Cobalt-doped crystals: substitution energy, gap between filled and empty levels and distance to the site's neighbours

Below are the substitution energy, gap between filled and empty levels and distance to the site's neighbours for 15 cobalt-doped crystals, calculated with r2SCAN as implemented in the unnamed code.

```
crystal     crystal structure                      defect  substitution energy (eV)  gap between filled and empty levels (eV)  mean distance to neighbours (Å)
SrTiO3                 I4/mcm  Co-doped, cell of 40 atoms                     8.161                                      0.02                             1.95
LiAlO2               P4_12_12  Co-doped, cell of 32 atoms                     5.894                                      0.90                             1.85
AlAgO2               P6_3/mmc  Co-doped, cell of 32 atoms                     4.722                                      1.65                             1.93
Ge                   P4_32_12  Co-doped, cell of 48 atoms                     2.221                                      0.00                             2.33
Ba2LaRuO6                 P-1  Co-doped, cell of 40 atoms                     2.001                                      0.15                             1.88
GaP               zinc blende  Co-doped, cell of 54 atoms                     1.612                                      0.00                             2.26
Zr2InPd2Sb              I-42d  Co-doped, cell of 24 atoms                     1.178                                      0.00                             2.66
ZnO                  wurtzite  Co-doped, cell of 48 atoms                     1.146                                      0.09                             1.98
InCuSe2                 I-42d  Co-doped, cell of 40 atoms                     1.117                                      0.00                             2.41
ZnS                       R3m  Co-doped, cell of 30 atoms                     1.063                                      1.78                             2.30
LiH                 rock salt  Co-doped, cell of 54 atoms                     1.020                                      1.75                             1.82
WSi2                   P6_222  Co-doped, cell of 27 atoms                     0.386                                      0.00                             2.55
BaCu2O2              I4_1/amd  Co-doped, cell of 30 atoms                     0.297                                      1.02                             1.81
YCuO2                    R-3m  Co-doped, cell of 28 atoms                     0.286                                      2.29                             1.80
Cs4AgAu3O4               Fmm2  Co-doped, cell of 36 atoms                    −0.071                                      0.54                             1.78
```

On the whole, a larger distance to the site's neighbours goes along with a smaller gap between filled and empty levels in this set. This does not hold for Co-doped ZnS and Co-doped Ba2LaRuO6: the distance to the site's neighbours of Co-doped ZnS is larger (2.30 Å compared with 1.88 Å), but its gap between filled and empty levels is larger, 1.78 eV against 0.15 eV. Despite a very similar distance to the site's neighbours, 1.80 Å and 1.78 Å, the gap between filled and empty levels of Co-doped YCuO2 (2.29 eV) is clearly different from that of Co-doped Cs4AgAu3O4 (0.54 eV). The distance to the site's neighbours is largest for Co-doped Zr2InPd2Sb, at 2.66 Å, and smallest for Co-doped Cs4AgAu3O4, at 1.78 Å. The mean distance to the site's neighbours is 1.87 Å over the 8 crystals that contain oxygen and 2.33 Å over the others. These are neutral defects, and the energies assume that atoms are exchanged with the pure elements.